Calculated band gap and mean nearest-neighbour distance of crystals that contain aluminium

Calculated with r2SCAN+D3(BJ) in the unnamed plane-wave code, the band gap and mean nearest-neighbour distance of 11 crystals that contain aluminium are summarized in the following table. Mean atomic masses were taken from the formulas and are not results of the calculations.

| crystal | structure | band gap (eV) | mean atomic mass (u) | mean nearest-neighbour distance (Å) |
|---|---|---|---|---|
| Al2InB3N6 | P-6m2 | 0.000 | 24 | 1.73 |
| Al4GaN5 | R-3m | 4.071 | 25 | 2.02 |
| Sc2AlN3 | Immm | 0.863 | 26 | 2.12 |
| Al4SbN3 | P3m1 | 0.000 | 34 | 2.06 |
| Sc2AlInN4 | Cm | 1.708 | 36 | 2.15 |
| ZrAl3 | I4/mmm | 0.000 | 43 | 2.81 |
| AlInS3 | R32 | 2.215 | 48 | 2.45 |
| NbAl4Mo | P2 | 0.000 | 49 | 2.63 |
| AlGa2As2N | P3m1 | 0.000 | 55 | 2.19 |
| AlGa2BAs4 | P3m1 | 0.243 | 60 | 2.30 |
| La3Ti3Al2C2 | P4mm | 0.000 | 64 | 2.35 |

At 2.81 Å, the mean nearest-neighbour distance of ZrAl3 is the largest in the table. That of Al2InB3N6, 1.73 Å, is the smallest. There is a clear tendency for the mean nearest-neighbour distance to be larger in crystals whose mean atomic mass is higher. For AlGa2BAs4 and ZrAl3, the trend does not hold: the mean atomic mass is 60 u for AlGa2BAs4 and 43 u for ZrAl3, whereas the mean nearest-neighbour distance is 2.30 Å and 2.81 Å, respectively, so the mean nearest-neighbour distance of AlGa2BAs4 is smaller. Nor does the tendency hold for AlGa2As2N and AlInS3. Here the mean atomic mass of AlGa2As2N, 55 u, is higher than the 48 u of AlInS3, but the corresponding mean nearest-neighbour distance values are 2.19 Å and 2.45 Å, so the mean nearest-neighbour distance of AlGa2As2N is smaller.